I run r2SCAN calculations in VASP for 6 crystals of two elements, and the table shows the resulting volume per atom and density of states near the Fermi level. Unlike the other columns, the mean atomic mass follows directly from the formula.

| crystal | structure | volume per atom (Å³) | mean atomic mass (u) | DOS within 0.2 eV of the Fermi level (states/eV per atom) |
|---|---|---|---|---|
| TiGe | NiAs type | 17.94 | 60.25 | 0.38 |
| W2Mo | Cmme | 15.88 | 154.54 | 0.46 |
| Nb4N | Pm-3m | 15.78 | 77.13 | 0.90 |
| V3Ge | P6_3/mmc | 13.54 | 56.36 | 0.82 |
| CrP2 | C2/m | 12.52 | 37.98 | 0.21 |
| Ti3C2 | P6_3/mmc | 12.33 | 33.52 | 0.32 |

The mean atomic mass and the volume per atom mostly go together. A higher mean atomic mass usually comes with a larger volume per atom. W2Mo and TiGe go against this: W2Mo has the higher mean atomic mass (154.54 u against 60.25 u), yet its volume per atom is smaller, 15.88 Å³ against 17.94 Å³. TiGe has the largest volume per atom in the table, 17.94 Å³, and Ti3C2 the smallest, 12.33 Å³.